A table of band gap, formation energy and density for crystals that contain tellurium

This table gives calculated values of band gap, formation energy and density for 14 crystals that contain tellurium. The calculations were done with WC in GPAW.

| crystal | structure | band gap (eV) | formation energy (eV/atom) | density (g/cm³) |
|---|---|---|---|---|
| Cd2HgTe2Se | I-4m2 | 0.000 | -0.349 | 6.55 |
| Pb3TeSeS | P3m1 | 0.274 | -0.473 | 8.23 |
| BaTeO3 | P2_1/m | 2.612 | -1.997 | 5.70 |
| Cd3Te2Se | I4/mmm | 0.000 | -0.313 | 7.31 |
| Ag4TeS5 | I4/m | 0.000 | -0.035 | 6.43 |
| ZnCdHgTe3 | Imm2 | 0.250 | -0.301 | 6.59 |
| Al2TeS2 | I4_1md | 2.559 | -0.870 | 3.28 |
| In2CdTe4 | I-4 | 0.765 | -0.319 | 5.92 |
| PbTe | CsCl type | 0.000 | -0.179 | 9.31 |
| HgPbTe2 | P6_3mc | 0.356 | -0.104 | 6.93 |
| PbTe | Cmcm | 0.000 | -0.324 | 8.23 |
| Sn3Te2Se | I4/mmm | 0.000 | -0.323 | 6.49 |
| KPTeH2O3 | Cm | 2.988 | -1.390 | 3.12 |
| Cd4TeSeS2 | Pm | 0.330 | -0.534 | 5.42 |

- In most cases, a crystal whose band gap is larger has a lower density.
- Compare Pb3TeSeS with Cd2HgTe2Se. Although Pb3TeSeS has the larger band gap of the two (0.274 eV and 0.000 eV), its density of 8.23 g/cm³ is higher than the 6.55 g/cm³ of Cd2HgTe2Se.
- We see this again for HgPbTe2 and Ag4TeS5. Here HgPbTe2 has the larger band gap, 0.356 eV compared with 0.000 eV for Ag4TeS5. Even so, its density is higher, at 6.93 g/cm³ as opposed to 6.43 g/cm³.